Point defects in crystals that contain germanium: calculated distance to the site's neighbours and change in volume per atom

This table gathers calculated values of distance to the site's neighbours and change in volume per atom for 9 point defects in crystals that contain germanium. The calculations used r2SCAN and were run in VASP.

```
crystal,crystal structure,defect,mean distance to neighbours (Å),change in volume (%)
Ge,P6_3/mmc,"Sb-doped, cell of 32 atoms",2.64,2.61
LiPd2Ge,Heusler,12.5% Al,2.60,-0.27
SiGe3Sn2,P3m1,"In-doped, cell of 24 atoms",2.59,-0.21
SiGe7,P3m1,14.3% Ga,2.46,0.34
Si5GeC4,I-4m2,12.5% P,2.29,5.76
Si4Ge7Sn,P3m1,"B-doped, cell of 36 atoms",2.21,-2.40
Si4Ge5Sn,Cm,"B-doped, cell of 30 atoms",2.14,-2.77
Zn4Si3GeN8,P-4,"Mg-doped, cell of 32 atoms",2.05,0.38
HfGe3O8,Cmmm,6.25% N,1.97,0.87
```

In this table, the change in volume per atom and the distance to the site's neighbours show no clear relation. Among these crystals, Sb-doped Ge has the largest distance to the site's neighbours (2.64 Å) and HfGe3O8 with 6.25% N the smallest (1.97 Å).